In the following table you will find 7 crystals of four elements together with their mean nearest-neighbour distance, minimum direct gap and density. All of these numbers were calculated with PBE+D4+U in VASP.

| crystal | structure | mean nearest-neighbour distance (Å) | minimum direct gap (eV) | density (g/cm³) |
|---|---|---|---|---|
| Cs2AlCuBr6 | Fm-3m | 2.80 | 1.0 | 4.751 |
| Cs2AlCuCl6 | Fm-3m | 2.63 | 1.9 | 3.799 |
| In2Cu2SeS3 | C2 | 2.36 | 0.7 | 5.051 |
| Ga2Cu2SeS3 | C2 | 2.30 | 1.4 | 4.773 |
| AlInCdO4 | R3m | 2.00 | 1.1 | 6.078 |
| MgAlInO4 | R3m | 1.95 | 2.8 | 4.840 |
| ZnAlInO4 | R3m | 1.94 | 2.3 | 5.754 |

A larger mean nearest-neighbour distance usually goes with a lower density here. Cs2AlCuBr6 and Cs2AlCuCl6 go against this: with 2.80 Å against 2.63 Å, Cs2AlCuBr6 has the larger mean nearest-neighbour distance, while its density (4.751 g/cm³) is higher than that of Cs2AlCuCl6 (3.799 g/cm³). The mean nearest-neighbour distance ranges from 1.94 Å for ZnAlInO4 to 2.80 Å for Cs2AlCuBr6. Not all of these crystals are known to be makeable, and calculations of this kind cannot settle that. Some exist only on paper.